The density and mean nearest-neighbour distance of 12 crystals that contain silicon were calculated with BLYP in VASP 6.6.1 and are tabulated below.

```
crystal	structure	density (g/cm³)	mean nearest-neighbour distance (Å)
TiSiO4	F-43m	1.82	1.670
MgSiP2	I-42d	2.16	2.368
SiC	Pmma	2.96	1.779
TiSiC2	P-4m2	3.39	1.968
TiSiC2	R3m	3.40	1.957
HfSi2O6	C222	3.48	1.671
ZrSiC2	R3m	4.27	2.002
GeSiC2	R3m	4.39	1.934
Zr2TiSi2	P4/mbm	5.16	2.632
V3Si	Pm-3n	5.57	2.450
CoNi3Si4	R3	6.04	2.399
TaSiAs	P4/nmm	9.11	2.666
```

In most cases the density is higher where the mean nearest-neighbour distance is larger. The tendency does not hold for MgSiP2 and HfSi2O6: the mean nearest-neighbour distance of MgSiP2 is larger (2.368 Å against 1.671 Å), while its density is lower (2.16 g/cm³ against 3.48 g/cm³).

The mean nearest-neighbour distance of MgSiP2 (2.368 Å) is close to that of CoNi3Si4 (2.399 Å), while the density is 2.16 g/cm³ and 6.04 g/cm³ respectively. TiSiO4 has the lowest density (1.82 g/cm³), and TaSiAs the highest (9.11 g/cm³). Volumes obtained with BLYP are usually slightly larger than measured ones, which makes the densities slightly too low.